Films with (10-10) faces and their work function, surface energy and mean nearest-neighbour distance

The table lists the work function, surface energy and mean nearest-neighbour distance of 10 films with (10-10) faces. All values were calculated with PBEsol in VASP 6.6.1.

| crystal | crystal structure | film | work function (eV) | surface energy (J/m²) | mean nearest-neighbour distance (Å) |
|---|---|---|---|---|---|
| Ta2NbN3(10-10) | P-62m | 9.0 Å | 4.7 | 3.6 | 2.03 |
| PtSn(10-10) | NiAs type | 14.3 Å | 4.4 | 1.1 | 2.70 |
| Sc(10-10) | hcp | 11.4 Å | 3.6 | 1.3 | 3.11 |
| CoCuSn2(10-10) | P-3m1 | 10.3 Å | 4.3 | 1.2 | 2.52 |
| MgScPtSi(10-10) | P6_3mc | 7.5 Å | 3.3 | 1.6 | 2.57 |
| Sc2CO(10-10) | R-3m | 4.6 Å | 3.8 | 2.7 | 2.07 |
| ScInN2(10-10) | R-3m | 4.7 Å | 3.7 | 2.5 | 2.10 |
| HfNb2CN2(10-10) | P-3m1 | 5.5 Å | 4.2 | 2.7 | 2.03 |
| NiCuSb2(10-10) | P-3m1 | 14.0 Å | 4.5 | 0.9 | 2.53 |
| HfMoP(10-10) | P-62m | 11.9 Å | 4.0 | 2.5 | 2.54 |

As a rule, a higher surface energy goes with a smaller mean nearest-neighbour distance in this table. An exception is Sc(10-10). Its surface energy of 1.3 J/m² is higher than the 0.9 J/m² of NiCuSb2(10-10). Its mean nearest-neighbour distance of 3.11 Å is larger than the 2.53 Å of NiCuSb2(10-10). MgScPtSi(10-10) and CoCuSn2(10-10) are another exception. MgScPtSi(10-10) has the higher surface energy, with 1.6 J/m² against 1.2 J/m². Yet its mean nearest-neighbour distance of 2.57 Å is larger than that of CoCuSn2(10-10), which is 2.52 Å.